For 9 crystals of the NiAs type, the lattice parameter c and mean nearest-neighbour distance were calculated with GFN1-xTB using tblite 0.8.0, and the results are given below.

\begin{tabular}{lrr}
\hline
crystal & c (Å) & mean nearest-neighbour distance (Å) \\
\hline
InP & 6.663 & 2.74 \\
GaAs & 6.558 & 2.71 \\
BeTe & 6.073 & 2.61 \\
BeSe & 5.606 & 2.47 \\
TiN & 5.372 & 2.14 \\
GeC & 5.288 & 2.23 \\
VN & 5.151 & 2.02 \\
VC & 4.966 & 2.07 \\
BN & 4.080 & 1.78 \\
\hline
\end{tabular}

A larger mean nearest-neighbour distance generally went together with a larger lattice parameter c. GeC and TiN did not follow this tendency. GeC had the larger mean nearest-neighbour distance of the two (2.23 Å against 2.14 Å), but its lattice parameter c of 5.288 Å was smaller than the 5.372 Å of TiN.